The table lists the Fermi velocity and mean nearest-neighbour distance of 7 crystals of two elements. All values were calculated with TPSS in VASP.

| crystal | structure | mean Fermi velocity (×10⁵ m/s) | mean nearest-neighbour distance (Å) |
|---|---|---|---|
| PbBi | WC type | 11.2 | 3.46 |
| AlNi | CsCl type | 7.1 | 2.49 |
| NiSb | zinc blende | 7.0 | 2.45 |
| AgPt | CsCl type | 3.7 | 2.76 |
| AlFe3 | Fm-3m | 2.6 | 2.47 |
| V2Co | antifluorite | 2.3 | 2.38 |
| VN | zinc blende | 2.3 | 1.93 |

PbBi has the largest mean nearest-neighbour distance in the table, at 3.46 Å. VN has the smallest mean nearest-neighbour distance, at 1.93 Å. There is a trend in the table. Crystals with a higher Fermi velocity tend to have a larger mean nearest-neighbour distance. AlNi and AgPt go against this trend. The Fermi velocity of AlNi is higher (7.1 ×10⁵ m/s against 3.7 ×10⁵ m/s). But its mean nearest-neighbour distance is smaller (2.49 Å against 2.76 Å).